### Calculated bulk modulus, density, shear modulus and Debye temperature for crystals of space group Fmmm

This entry collects bulk modulus, density, shear modulus and Debye temperature of 15 crystals of space group Fmmm, each obtained with PET-OMat-S in UPET.

\begin{tabular}{lrrrr}
\hline
crystal & bulk modulus (GPa) & density (g/cm³) & shear modulus (GPa) & elastic Debye temperature (K) \\
\hline
ReMo2 & 277 & 13.463 & 108.5 & 379.62 \\
W4Mo3 & 274 & 15.159 & 131.1 & 387.65 \\
TaW4 & 272 & 18.430 & 115.3 & 327.32 \\
CoNiB & 260 & 8.222 & 110.6 & 595.36 \\
CoRuB & 258 & 9.339 & 73.9 & 436.54 \\
WMo6 & 253 & 11.371 & 115.4 & 421.90 \\
Ta2WMo2 & 233 & 14.601 & 79.7 & 305.25 \\
Fe3Co2 & 168 & 8.289 & 84.6 & 470.57 \\
Co7Rh & 163 & 9.397 & 87.0 & 448.30 \\
Co7Ir & 162 & 10.997 & 94.1 & 429.70 \\
Nb3Al7Ru2 & 154 & 5.863 & 38.4 & 342.81 \\
Mn5Fe4Co6Ni & 136 & 8.627 & 103.5 & 512.43 \\
Mn2Fe3Pd7 & 135 & 9.720 & 52.8 & 318.47 \\
PdPt3S4 & 106 & 8.912 & 30.5 & 232.27 \\
K2PtF4 & 39 & 4.407 & 7.7 & 167.48 \\
\hline
\end{tabular}

As a rule, though not strictly, shear moduli and bulk moduli rise together in this table. Mn5Fe4Co6Ni and CoRuB go against this tendency: Mn5Fe4Co6Ni has the higher shear modulus (103.5 GPa against 73.9 GPa), yet its bulk modulus is lower (136 GPa against 258 GPa).